# Results for films with (010) faces that contain oxygen: ionisation energy and electron affinity

Each of the 10 films with (010) faces that contain oxygen below was calculated with PBE in GPAW 26.7.0, and the table gives the resulting ionisation energy and electron affinity.

```json
[
  {"crystal": "Zr2HfO6(010)", "crystal structure": "–", "film": "8 Å, Hf at the surface", "ionisation energy (eV)": 3.9, "electron affinity (eV)": 1.91},
  {"crystal": "GeO2(010)", "crystal structure": "Pbcn", "film": "10.8 Å", "ionisation energy (eV)": 7.7, "electron affinity (eV)": 6.44},
  {"crystal": "HfO2(010)", "crystal structure": "P2_1/c", "film": "7.8 Å", "ionisation energy (eV)": 3.8, "electron affinity (eV)": 1.90},
  {"crystal": "SiO2(010)", "crystal structure": "Cc", "film": "8.8 Å", "ionisation energy (eV)": 6.6, "electron affinity (eV)": 4.94},
  {"crystal": "VGeO4(010)", "crystal structure": "Cmmm", "film": "6.4 Å", "ionisation energy (eV)": 5.3, "electron affinity (eV)": 5.23},
  {"crystal": "NaNO2(010)", "crystal structure": "Imm2", "film": "5.5 Å", "ionisation energy (eV)": 6.4, "electron affinity (eV)": 3.77},
  {"crystal": "MgZnO2(010)", "crystal structure": "Pmc2_1", "film": "17.0 Å", "ionisation energy (eV)": 6.3, "electron affinity (eV)": 4.28},
  {"crystal": "HfTiO4(010)", "crystal structure": "P2_1/m", "film": "7.3 Å", "ionisation energy (eV)": 7.4, "electron affinity (eV)": 3.90},
  {"crystal": "Ba2LaNbO6(010)", "crystal structure": "C2/m", "film": "6.1 Å", "ionisation energy (eV)": 4.6, "electron affinity (eV)": 2.35},
  {"crystal": "ZrO2(010)", "crystal structure": "P2_1/c", "film": "13.1 Å", "ionisation energy (eV)": 3.6, "electron affinity (eV)": 1.66}
]
```

The electron affinity is largest for GeO2(010) (6.44 eV) and smallest for ZrO2(010) (1.66 eV). Sorting by ionisation energy roughly sorts by electron affinity as well, in the same direction. This does not hold for HfTiO4(010) against VGeO4(010). With 7.4 eV its ionisation energy is higher than the 5.3 eV of VGeO4(010), but its electron affinity is smaller: 3.90 eV compared with 5.23 eV. Split by whether they contain hafnium, the crystals give mean electron affinities of 2.57 eV (the 3 that do) and 4.10 eV (the rest).